Calculations with MACE-MPA-0+D3(BJ) in MACE 0.3.16 provided the substitution energy and change in volume per atom of 14 point defects in crystals that contain gallium, which are presented in the following table.

| crystal | crystal structure | defect | substitution energy (eV) | change in volume (%) |
|---|---|---|---|---|
| GaInN2 | P3m1 | O-doped, +1% biaxial strain in the (0001) plane, cell of 36 atoms | -2.7 | 0.14 |
| GaIn3TeSe3 | P3m1 | S-doped, cell of 32 atoms | -0.8 | -1.23 |
| Ga2SeS | R3m | Cl-doped, cell of 28 atoms | -0.3 | -1.26 |
| Ga2In2TeSe3 | P3m1 | S-doped, cell of 32 atoms | -0.1 | -0.69 |
| Sc2GaInO6 | R3 | Sn-doped, cell of 40 atoms | 0.5 | 1.45 |
| GaIn3Se3S | P3m1 | Cd-doped, +3% biaxial strain in the (0001) plane, cell of 32 atoms | 0.5 | -0.13 |
| GaInSe2 | P-3m1 | Cd-doped, −1.2% biaxial strain in the (0001) plane, cell of 32 atoms | 0.8 | 0.58 |
| Ga3InSb2As2 | P3m1 | Be-doped, +1.6% biaxial strain in the (0001) plane, cell of 32 atoms | 1.0 | -0.74 |
| GaTlSeS | P3m1 | Sb-doped, cell of 32 atoms | 1.4 | 0.65 |
| Ga2InN3 | R3 | As-doped, cell of 24 atoms | 1.8 | 6.49 |
| ScAlGaN3 | P3m1 | Cd-doped, cell of 36 atoms | 2.6 | 2.36 |
| GaAlN2 | Cm | C-doped, cell of 36 atoms | 3.4 | 0.52 |
| Ga2O3 | C2/m | Rh-doped, cell of 30 atoms | 3.5 | 0.93 |
| AlGaO3 | C2/m | Pb-doped, cell of 30 atoms | 6.7 | 5.29 |

As-doped Ga2InN3 shows the largest change in volume per atom in the set, 6.49 %, while the smallest change in volume per atom, -1.26 %, is found for Cl-doped Ga2SeS. The data suggest a general tendency: where the substitution energy is higher, the change in volume per atom is usually larger too.

One departure from the trend concerns C-doped GaAlN2 and Sn-doped Sc2GaInO6. With 3.4 eV against 0.5 eV, C-doped GaAlN2 has the higher substitution energy, but its change in volume per atom (0.52 %) is smaller than that of Sn-doped Sc2GaInO6 (1.45 %). The mean change in volume per atom is -0.35 % for the 6 entries that contain selenium and 2.06 % for all other entries.